Tabulated are calculated formation energy, volume per atom and density (PBE, the unnamed code) for 9 crystals that contain tungsten. The column of mean atomic mass follows directly from each formula.

```
crystal             mean atomic mass (u)  formation energy (eV/atom)  volume per atom (Å³)  density (g/cm³)
YbTiWO6 (P4mm)                      55.6                      −2.701                13.115             7.04
ZrWO5 (P1)                          50.7                      −2.618                14.640             5.75
TiRuW2O8 (Pm)                       53.7                      −1.952                11.101             8.04
Hf2CrWN2 (P4mm)                    103.5                      −1.075                12.668            13.56
Ta3Al2W3C4 (P-3m1)                  99.7                      −0.271                12.953            12.78
WMoN2 (Imm2)                        77.0                      −0.202                10.262            12.45
W2Mo5 (C2/m)                       121.1                      −0.003                15.889            12.65
AlW3C2 (P6_3/mmc)                  100.4                       0.100                12.595            13.24
NbW (R-3m)                         138.4                       0.412                17.521            13.11
```

- Extremes of formation energy: NbW at 0.412 eV/atom and YbTiWO6 at −2.701 eV/atom.
- Where the mean atomic mass is higher, the formation energy is usually higher too.
- The trend does not hold for Hf2CrWN2 and WMoN2: with a higher mean atomic mass (103.5 u against 77.0 u), Hf2CrWN2 has a lower formation energy (−1.075 eV/atom against −0.202 eV/atom).
- The 3 crystals that contain oxygen have a mean formation energy of −2.424 eV/atom, against −0.173 eV/atom for the rest.